### Calculated formation energy and mean nearest-neighbour distance of crystals of space group C2

For 14 crystals of space group C2, the formation energy and mean nearest-neighbour distance were calculated with VASP at the r2SCAN level. The results are given in the table.

```
crystal         formation energy (eV/atom)  mean nearest-neighbour distance (Å)
MgZn3C4N8                            −0.34                               1.4168
SiGeO4                               −2.41                               1.6683
ZrTi5C2N2                            −1.20                               2.1122
ZrTiN2                               −1.92                               2.1614
Ta4Nb2CN2                            −0.93                               2.1639
Al3Ga6In2SbP12                       −0.40                               2.3796
AlAgTeS                              −0.63                               2.4536
Mg2Hg2Ge3PbAs8                       −0.15                               2.5032
AlGa3Ru2                             −0.53                               2.5607
Cd2Sn2As3P                           −0.19                               2.5783
Ti4Al3Si4Ge                          −0.40                               2.5876
RuMo                                  0.09                               2.6323
Ge7Pb5                                0.26                               2.7360
Ag3Au2Pt                             −0.06                               2.8563
```

Of all entries, Ge7Pb5 has the highest formation energy and SiGeO4 the lowest, with 0.26 eV/atom and −2.41 eV/atom respectively. The formation energy and the mean nearest-neighbour distance are found to rise together in most cases. A departure from this tendency is seen for MgZn3C4N8 and Ta4Nb2CN2. Although the formation energy of MgZn3C4N8 (−0.34 eV/atom) is higher than that of Ta4Nb2CN2 (−0.93 eV/atom), its mean nearest-neighbour distance is smaller, at 1.4168 Å against 2.1639 Å. The 3 crystals that contain titanium have a mean formation energy of −1.17 eV/atom, while the mean for the others is −0.48 eV/atom.